Below, the energy above the bulk and maximum atomic spin moment are listed for 7 sheets that contain oxygen. These values were obtained from calculations with PBE+D3(BJ) in GPAW 26.7.0.

```
crystal           form  energy above the bulk (J/m²)  max. spin moment of an atom (μB)
MnCo2O6   single layer                         0.306                              2.69
FeCoO4        2 layers                         0.299                              2.05
VClO      single layer                         0.262                              1.83
V2WMoO10  single layer                         0.609                              0.89
CoO2      single layer                         0.314                              0.76
CuSiO3    single layer                         0.719                              0.62
NaTiWO4       2 layers                         0.673                              0.46
```

The maximum atomic spin moment and the energy above the bulk broadly run in opposite directions: the crystals with a larger maximum atomic spin moment mostly have a lower energy above the bulk. Against this tendency, MnCo2O6 has a larger maximum atomic spin moment than VClO (2.69 μB against 1.83 μB) and still a higher energy above the bulk (0.306 J/m² against 0.262 J/m²).

Of all crystals listed, CuSiO3 has the highest energy above the bulk, at 0.719 J/m², and VClO the lowest, at 0.262 J/m². Averaged over the 3 crystals that contain cobalt, the energy above the bulk comes to 0.306 J/m². The other crystals give a mean of 0.566 J/m².